**The mean nearest-neighbour distance, density and formation energy of crystals of three elements**

We calculate the mean nearest-neighbour distance, density and formation energy of 17 crystals of three elements with r2SCAN, using the unnamed code, and collect the values in the table below. The column for mean atomic mass comes from the formula alone and not from the calculations.

```
crystal,mean nearest-neighbour distance (Å),mean atomic mass (u),density (g/cm³),formation energy (eV/atom)
Zr4GeO10 (Immm),2.1395,39.83,6.23,-3.12
BiPS4 (Cmcm),2.1392,61.37,3.88,-0.31
Cs3As5O9 (P31m),1.9688,53.96,3.95,-1.55
SrRuO3 (Cmcm),2.1010,47.34,6.53,-1.96
CoIr3Si4 (Pm),2.3503,93.49,11.55,-0.64
TiSiGe (C2/c),2.5719,49.53,5.52,-0.44
Ti2AlW (P4_2/mmc),2.5571,76.64,7.98,-0.15
Ni2CuGe2 (Pmma),2.4150,65.24,8.43,-0.18
GeSnS2 (R-3m),2.7717,63.86,4.81,-0.27
Nb2SiC (Pmc2_1),2.2266,56.48,6.60,-0.26
SrCuP (P6_3/mmc),2.6411,60.71,4.87,-0.96
Mg4Cu3O7 (R-3m),2.0912,28.56,5.12,-1.91
InSbTe4 (Cmmm),2.9421,124.50,5.77,0.07
GaAgSn (R3m),2.8027,98.77,7.72,0.19
Zr3HfO8 (P-4m2),2.0701,48.35,7.14,-3.73
Zr4As3N (Pm-3m),2.6453,75.46,6.77,-1.06
ZrInN2 (P4/mmm),2.3123,58.51,7.69,-0.76
```

The formation energy is highest for GaAgSn, at 0.19 eV/atom, and lowest for Zr3HfO8, at -3.73 eV/atom. Where the mean atomic mass is higher, the formation energy is mostly higher too. The tendency does not hold for Zr4As3N and Nb2SiC. With 75.46 u against 56.48 u, Zr4As3N has the higher mean atomic mass, yet its formation energy is lower: -1.06 eV/atom against -0.26 eV/atom. CoIr3Si4 and Ni2CuGe2 form a further exception: CoIr3Si4 has the higher mean atomic mass (93.49 u against 65.24 u), yet its formation energy of -0.64 eV/atom is lower than the -0.18 eV/atom of Ni2CuGe2. Averaged over the 5 crystals that contain oxygen, the formation energy is -2.45 eV/atom, compared with -0.40 eV/atom for the rest.